A table of films that contain zinc and their work function, surface energy and mean nearest-neighbour distance

Below are calculated work function, surface energy and mean nearest-neighbour distance for 6 films that contain zinc. The calculations used r2SCAN and ran in the unnamed plane-wave code.

| crystal | crystal structure | film | work function (eV) | surface energy (J/m²) | mean nearest-neighbour distance (Å) |
|---|---|---|---|---|---|
| Mn2ZnO6(10-11) | P-31m | 11.9 Å | 6.913 | 0.6 | 1.800 |
| ZnAlIr4B4(110) | C2/m | 11.3 Å | 4.849 | 2.5 | 2.172 |
| ZnCu(11-20) | R-3m | 5.3 Å | 4.290 | 1.4 | 2.463 |
| Zn2Ag(10-10) | P6_3/mmc | 8.8 Å | 4.269 | 1.0 | 2.572 |
| Zn5Au(10-10) | P-62m | 8.2 Å | 4.006 | 1.0 | 2.597 |
| SrZn2Ag(110) | P4/mmm | 4.9 Å | 3.034 | 0.4 | 2.814 |

The work function ranges from 3.034 eV for SrZn2Ag(110) up to 6.913 eV for Mn2ZnO6(10-11). Ordered by mean nearest-neighbour distance, the crystals stand in exactly the opposite order to that by work function.